This table lists 8 crystals that contain sulfur together with their effective electron mass, minimum direct gap and effective hole mass, each computed with PBEsol as implemented in VASP.

```
crystal,electron mass (mₑ),minimum direct gap (eV),hole mass (mₑ)
Mg5Cd3S8 (P-42m),0.217,2.3,0.55
La2PbS4 (I-42d),0.472,2.2,0.88
Mg3SeS2 (R3),0.231,3.0,0.68
Zn2InAgS4 (I-42m),0.127,1.0,0.31
Li3NbTe3S (R3m),1.361,2.0,0.91
BaNa2SiS4 (I-42m),0.480,2.9,1.23
ZnAl4As4S (R3m),0.160,1.3,0.29
Zn3Be2Se4S (I-4m2),0.176,1.9,0.34
```

A larger effective hole mass is, for the most part, accompanied by a larger effective electron mass. Zn2InAgS4 and ZnAl4As4S run counter to this tendency. The effective hole mass of Zn2InAgS4 (0.31 mₑ) exceeds that of ZnAl4As4S (0.29 mₑ), whereas the effective electron mass of Zn2InAgS4 (0.127 mₑ) is smaller than that of ZnAl4As4S (0.160 mₑ).

The effective electron mass is largest for Li3NbTe3S, at 1.361 mₑ, and smallest for Zn2InAgS4, at 0.127 mₑ. A mean effective electron mass of 0.154 mₑ is obtained for the 3 crystals that contain zinc, as opposed to 0.552 mₑ for the rest of the set.

It should be borne in mind that such calculations cannot show whether every crystal considered here can be made, and some are purely hypothetical.